# Crystals that contain scandium: computed minimum direct gap, mean nearest-neighbour distance and density

Collected here are the minimum direct gap, mean nearest-neighbour distance and density of 9 crystals that contain scandium, as obtained from PW91 calculations in SIESTA 5.4.2. Unlike the other columns, the mean atomic mass is not calculated but follows directly from the formula.

| crystal | structure | minimum direct gap (eV) | mean atomic mass (u) | mean nearest-neighbour distance (Å) | density (g/cm³) |
|---|---|---|---|---|---|
| ScAlO3 | R3c | 4.79 | 23.99 | 1.9305 | 3.964 |
| ScAl3O6 | Cm | 4.32 | 22.19 | 1.8283 | 3.491 |
| LaScO3 | I4/mcm | 3.31 | 46.37 | 2.1587 | 5.763 |
| ScAlN2 | P3m1 | 3.23 | 24.99 | 1.9583 | 3.289 |
| Lu2YScO6 | R32 | 3.04 | 57.98 | 2.0951 | 6.902 |
| YScAl2N4 | Pm | 2.64 | 30.48 | 1.9729 | 3.736 |
| ScAl2BN4 | Pm | 2.58 | 20.72 | 1.7785 | 3.365 |
| ScInO3 | R3c | 2.53 | 41.55 | 2.0939 | 5.444 |
| ScZnTlO4 | R3m | 1.04 | 54.10 | 2.0741 | 6.584 |

A tendency can be seen for the mean atomic mass to be higher in crystals whose density is higher. ScAl3O6 and ScAlN2 run against this tendency: the density of ScAl3O6 is higher (3.491 g/cm³ against 3.289 g/cm³), yet its mean atomic mass is lower (22.19 u against 24.99 u). Although its atoms are heavier, ScAlN2 is the less dense of the two. The reason is that they take up more room, with a volume per atom of 12.62 Å³ against 10.55 Å³ for ScAl3O6, and density is mean atomic mass divided by volume per atom. At one end of the range lies Lu2YScO6, with a density of 6.902 g/cm³. At the other lies ScAlN2, with 3.289 g/cm³. Averaged over the 5 crystals that contain aluminium, the density is 3.569 g/cm³. For the remaining crystals the mean is 6.173 g/cm³.